For 11 crystals that contain barium, the volume per atom, band gap and net spin moment per atom were calculated with PBEsol using VASP, and the results are collected in the following table.

```
crystal       structure  volume per atom (Å³)  band gap (eV)  net moment per atom (μB)
BaTiFe2O6            R3                  11.6          0.695                      0.00
BaFe2Se4         P6_322                  28.4          0.380                      0.00
BaFeO3         P6_3/mmc                  13.1          0.000                      0.40
Ba2VSbO6          Fm-3m                  13.2          0.000                      0.20
Ba2MnZnO4        P4/mmm                  16.5          0.000                      0.00
BaCrTeS            Pmm2                  27.6          0.000                      1.00
BaCoS2           P4/nmm                  20.1          0.000                      0.01
BaFe2P2I2          Immm                  25.8          0.000                      0.34
BaCaRu2O6        P4/mmm                  12.1          0.000                      0.35
BaMnO3           P6_3mc                  13.5          0.000                      0.60
Ba4CoCuHg2O8     I4/mmm                  17.9          0.000                      0.11
```

Neither a rising nor a falling tendency of the volume per atom with the band gap can be made out in these data. Taking the 7 crystals that contain oxygen as one group, their mean volume per atom comes to 14.0 Å³, against 25.5 Å³ for all other crystals in the table.

Compared with measurement, band gaps from PBEsol are usually too small.